Values for mean nearest-neighbour distance, density of states near the Fermi level and density of 14 crystals that contain niobium come from PBE calculations run in CP2K. The mean atomic mass needs no calculation, just the formula.

| crystal | mean nearest-neighbour distance (Å) | DOS within 0.2 eV of the Fermi level (states/eV per atom) | density (g/cm³) | mean atomic mass (u) |
|---|---|---|---|---|
| NbMo4 (R-3m) | 2.70 | 0.86 | 9.4 | 95.3 |
| NbWSiC (R3m) | 2.27 | 0.78 | 9.6 | 79.2 |
| NbCu (P4/mmm) | 2.77 | 0.85 | 8.5 | 78.2 |
| NbGa2 (P6/mmm) | 2.67 | 0.55 | 7.8 | 77.5 |
| TaNb4N5 (C2/m) | 2.17 | 0.39 | 9.5 | 62.3 |
| NbAlNiCu (P4mm) | 2.55 | 0.79 | 7.3 | 60.5 |
| TiTaNb2N4 (P4/mmm) | 2.16 | 0.47 | 9.3 | 58.8 |
| Sr2NbBiO6 (P4/mmm) | 2.26 | 0.12 | 6.0 | 57.3 |
| HfNbV2N4 (P-6m2) | 2.13 | 0.28 | 8.9 | 53.7 |
| ZrNb3C4 (R-3m) | 2.27 | 0.34 | 7.4 | 52.2 |
| TiNbSi4 (F222) | 2.55 | 0.26 | 4.8 | 42.2 |
| ZrNbO4 (P4/mmm) | 2.18 | 0.75 | 6.4 | 41.4 |
| NbC2 (P6/mmm) | 2.04 | 0.45 | 7.0 | 39.0 |
| SrLiNb2O6 (Cmmm) | 2.14 | 0.19 | 4.9 | 37.6 |

The mean nearest-neighbour distance ranges from 2.04 Å for NbC2 to 2.77 Å for NbCu. Crystals with a larger mean nearest-neighbour distance mostly have a higher mean atomic mass too. Compare TiNbSi4 and TaNb4N5: the mean nearest-neighbour distance of TiNbSi4 is larger (2.55 Å against 2.17 Å), while its mean atomic mass is lower (42.2 u against 62.3 u).